Below you'll find the densities of 8 crystals of space group P-62m. Everything was calculated in VASP at the PBE level. The mean atomic mass is fixed by the formula alone and isn't an output of the calculations.

```
crystal   density (g/cm³)  mean atomic mass (u)
Ta2NbN3             11.93                  82.8
Zr6InPb2             8.34                 119.6
Al2InN3              5.35                  35.1
Cd4Se                4.88                 105.7
Si5Ge                3.83                  35.5
Sr3CuH2              2.57                  54.7
Mg5O                 1.79                  22.9
Li3F                 1.09                  10.0
```

In most cases, a crystal with a higher mean atomic mass also has a higher density. One exception is Sr3CuH2 against Al2InN3: Sr3CuH2 has the higher mean atomic mass (54.7 u versus 35.1 u), but its density is lower, 2.57 g/cm³ versus 5.35 g/cm³. So Sr3CuH2 has the heavier atoms and still the lower density. The reason is space: its atoms take up 35.32 Å³ each, against 10.91 Å³ for Al2InN3.